Volume per atom, density and formation energy in a set of crystals of space group P-6m2 that contain nitrogen

This entry holds the volume per atom, density and formation energy of 11 crystals of space group P-6m2 that contain nitrogen, as calculated with PET-MAD-S 1.6 in UPET. The mean atomic mass column comes from the formulas, not from the calculations.

```json
[
  {"crystal": "Sc2GaN3", "volume per atom (Å³)": 12.6, "mean atomic mass (u)": 33.61, "density (g/cm³)": 4.433, "formation energy (eV/atom)": -1.49},
  {"crystal": "TaNb2N3", "volume per atom (Å³)": 10.9, "mean atomic mass (u)": 68.13, "density (g/cm³)": 10.406, "formation energy (eV/atom)": -1.37},
  {"crystal": "Zr2CN", "volume per atom (Å³)": 12.6, "mean atomic mass (u)": 52.12, "density (g/cm³)": 6.878, "formation energy (eV/atom)": -1.41},
  {"crystal": "Ti2W3N5", "volume per atom (Å³)": 9.9, "mean atomic mass (u)": 71.73, "density (g/cm³)": 11.998, "formation energy (eV/atom)": -0.99},
  {"crystal": "TaWN2", "volume per atom (Å³)": 10.5, "mean atomic mass (u)": 98.20, "density (g/cm³)": 15.602, "formation energy (eV/atom)": -0.72},
  {"crystal": "Mo2PN", "volume per atom (Å³)": 12.1, "mean atomic mass (u)": 59.22, "density (g/cm³)": 8.131, "formation energy (eV/atom)": -0.45},
  {"crystal": "ZrWN2", "volume per atom (Å³)": 12.7, "mean atomic mass (u)": 75.77, "density (g/cm³)": 9.889, "formation energy (eV/atom)": -0.86},
  {"crystal": "Hf2CN", "volume per atom (Å³)": 12.1, "mean atomic mass (u)": 95.75, "density (g/cm³)": 13.171, "formation energy (eV/atom)": -1.41},
  {"crystal": "Na6AsN", "volume per atom (Å³)": 20.5, "mean atomic mass (u)": 28.36, "density (g/cm³)": 2.296, "formation energy (eV/atom)": -0.10},
  {"crystal": "MgSiN2", "volume per atom (Å³)": 13.4, "mean atomic mass (u)": 20.10, "density (g/cm³)": 2.493, "formation energy (eV/atom)": 0.36},
  {"crystal": "TaMoCN", "volume per atom (Å³)": 10.8, "mean atomic mass (u)": 75.73, "density (g/cm³)": 11.647, "formation energy (eV/atom)": -0.57}
]
```

Of all entries, Na6AsN shows the largest volume per atom (20.5 Å³) and Ti2W3N5 the smallest (9.9 Å³). In most pairs of crystals, the one with the higher density has the smaller volume per atom. Compare Hf2CN and TaMoCN: density 13.171 g/cm³ and 11.647 g/cm³, volume per atom 12.1 Å³ and 10.8 Å³. Here the crystal with the higher density has the larger volume per atom, against the trend. Although the atoms of Hf2CN take up more room than those of TaMoCN, Hf2CN has the higher density. This comes entirely from the mean atomic mass, which is 95.75 u for Hf2CN and 75.73 u for TaMoCN. Density is that mass divided by the volume per atom, so the heavier atoms more than make up for the extra volume. Averaged over the 3 crystals that contain tantalum, the volume per atom is 10.7 Å³. For the rest it is 13.2 Å³.